# Crystals that contain barium: Young's modulus, elastic constant C44, density and elastic constant C12

This table holds calculated values of Young's modulus, elastic constant C44, density and elastic constant C12 for 9 crystals that contain barium. The calculations used PBE+D3 and were run in CP2K.

<table>
<tr><th>crystal</th><th>Young's modulus (GPa)</th><th>C44 (GPa)</th><th>density (g/cm³)</th><th>C12 (GPa)</th></tr>
<tr><td>BaLi2 (P6/mmm)</td><td>15</td><td>9.50</td><td>2.2</td><td>6</td></tr>
<tr><td>BaLi4Se2I2 (P4/mmm)</td><td>26</td><td>5.17</td><td>3.6</td><td>22</td></tr>
<tr><td>BaSb2 (P6/mmm)</td><td>28</td><td>10.13</td><td>5.8</td><td>53</td></tr>
<tr><td>BaHg (CsCl type)</td><td>37</td><td>18.28</td><td>7.9</td><td>19</td></tr>
<tr><td>Ba2S3 (I4_1md)</td><td>38</td><td>8.49</td><td>4.2</td><td>3</td></tr>
<tr><td>Ba2Ag2BiP (P-6m2)</td><td>55</td><td>21.49</td><td>6.7</td><td>42</td></tr>
<tr><td>Ba2O3 (I4_1md)</td><td>64</td><td>18.52</td><td>5.5</td><td>18</td></tr>
<tr><td>Ba2Ag2AsP (P-6m2)</td><td>76</td><td>27.69</td><td>6.1</td><td>32</td></tr>
<tr><td>BaO (rock salt)</td><td>96</td><td>34.93</td><td>5.9</td><td>43</td></tr>
</table>

The Young's modulus spans from 15 GPa for BaLi2 to 96 GPa for BaO. Crystals with a higher elastic constant C44 mostly have a higher Young's modulus as well. BaSb2 and Ba2S3 go against this tendency. BaSb2 has the higher elastic constant C44 (10.13 GPa against 8.49 GPa), yet its Young's modulus, 28 GPa, is lower than that of Ba2S3, 38 GPa.